# Calculated values of outward shift of the neighbours and maximum shift of a host atom across oxygen vacancies

The table below collects the outward shift of the neighbours and maximum shift of a host atom for 7 oxygen vacancies. Every value comes from a PBE calculation carried out in VASP 6.6.1.

```
crystal    crystal structure                                               defect  mean outward shift of neighbours (Å)  max. shift of a host atom (Å)
Zr2HfTiO8                 Pm            O vacancy (site 4 of 8), cell of 23 atoms                                  0.00                           0.23
ZrHf2TiO8               Cmm2            O vacancy (site 2 of 4), cell of 23 atoms                                  0.10                           0.13
MgScGaO4                 R3m  O vacancy (next to 1 Mg and 3 Sc), cell of 27 atoms                                  0.00                           0.23
Cu2O                   Pn-3m                          O vacancy, cell of 47 atoms                                 -0.33                           0.33
K2TaNbO6                P4mm           O vacancy (next to 1 Nb), cell of 29 atoms                                  0.23                           0.23
Hf2GeSnO8               Cmm2            O vacancy (site 3 of 4), cell of 23 atoms                                 -0.05                           0.43
Ti2O               CdI2 type                          O vacancy, cell of 26 atoms                                  0.01                           0.01
```

The maximum shift of a host atom is largest for the O vacancy in Hf2GeSnO8, with 0.43 Å, and smallest for the O vacancy in Ti2O, with 0.01 Å. As a rule, though not without exceptions, the crystals whose maximum shift of a host atom is larger are those whose outward shift of the neighbours is smaller.

One departure from this trend is the O vacancy in K2TaNbO6: its maximum shift of a host atom of 0.23 Å is larger than that of the O vacancy in Ti2O (0.01 Å), yet its outward shift of the neighbours, 0.23 Å, is larger than the 0.01 Å of the O vacancy in Ti2O. For the 3 crystals that contain titanium, the mean maximum shift of a host atom comes to 0.12 Å, against 0.30 Å for the other entries.